Using EAM calculations run in LAMMPS, the density and volume per atom were determined for 13 crystals that contain zirconium. The results are shown below. The mean atomic mass listed in the table is obtained from the formula, not from the calculations.

\begin{tabular}{lrrrr}
\hline
crystal & structure & density (g/cm³) & mean atomic mass (u) & volume per atom (Å³) \\
\hline
Zr2FePt3 & R-3m & 13.63 & 137.26 & 16.72 \\
ZrTaCu2 & P4mm & 10.80 & 99.82 & 15.35 \\
Zr2FePd3 & R-3m & 9.25 & 92.93 & 16.69 \\
ZrCu6Mo & Pmm2 & 8.85 & 71.06 & 13.33 \\
ZrNi3 & P6\_3/mmc & 8.66 & 66.83 & 12.82 \\
Zr2FeNi3 & R-3m & 8.50 & 69.06 & 13.50 \\
ZrPd & CsCl type & 8.38 & 98.82 & 19.59 \\
Zr2FeCo3 & R-3m & 8.32 & 69.18 & 13.81 \\
Zr2Pd & I4/mmm & 7.61 & 96.29 & 21.00 \\
Zr2Cu & I4/mmm & 6.88 & 82.00 & 19.79 \\
Zr2TiAl & R-3m & 5.21 & 64.32 & 20.50 \\
ZrAl & WC type & 4.65 & 59.10 & 21.10 \\
MgZr & CsCl type & 4.44 & 57.76 & 21.59 \\
\hline
\end{tabular}

The two ends of the range in density are marked by Zr2FePt3, with 13.63 g/cm³, and by MgZr, with 4.44 g/cm³. On the whole, the density follows the mean atomic mass, with crystals of higher mean atomic mass mostly showing a higher density. Comparing Zr2Pd with ZrNi3 shows a departure from the tendency: Zr2Pd has the higher mean atomic mass (96.29 u versus 66.83 u) but the lower density (7.61 g/cm³ versus 8.66 g/cm³). The lower density of Zr2Pd compared with ZrNi3 comes from the larger room its atoms take up, with a volume per atom of 21.00 Å³ against 12.82 Å³. This outweighs the higher mean atomic mass of Zr2Pd, since density is mean atomic mass divided by volume per atom.